**Crystals of space group F-43m and their calculated Debye temperature and elastic constant C44**

The table lists the Debye temperature and elastic constant C44 of 14 crystals of space group F-43m. All values were calculated with PBEsol in VASP. These calculations leave open whether each crystal can be prepared. A number of them exist only on paper.

| crystal | elastic Debye temperature (K) | C44 (GPa) |
|---|---|---|
| MgGa4CdO8 | 498.40 | 93.9 |
| Li2CuPb | 257.44 | 48.1 |
| Hf5GeN8 | 466.32 | 117.7 |
| LaTiAlPbO6 | 563.48 | 124.9 |
| TiNi4SiO8 | 562.90 | 65.5 |
| CsNaGeF6 | 229.98 | 15.3 |
| KMg2Ga | 202.88 | 10.5 |
| PtTeS | 190.66 | 28.9 |
| Na2CdPb | 171.59 | 22.8 |
| CsRbHfI6 | 102.71 | 7.8 |
| ZnIn4CdO8 | 384.38 | 62.3 |
| KGaIn2 | 77.57 | 1.1 |
| LuYZnOs | 247.65 | 56.2 |
| TiSi4GeN8 | 972.72 | 224.4 |

- Crystals with a higher Debye temperature tend to have a higher elastic constant C44.
- TiNi4SiO8 runs against this tendency when compared with Hf5GeN8. Its Debye temperature is higher, with 562.90 K as opposed to 466.32 K. Its elastic constant C44, however, is lower, with 65.5 GPa as opposed to 117.7 GPa.
- At 224.4 GPa, the elastic constant C44 of TiSi4GeN8 is the highest in the set. At 1.1 GPa, that of KGaIn2 is the lowest.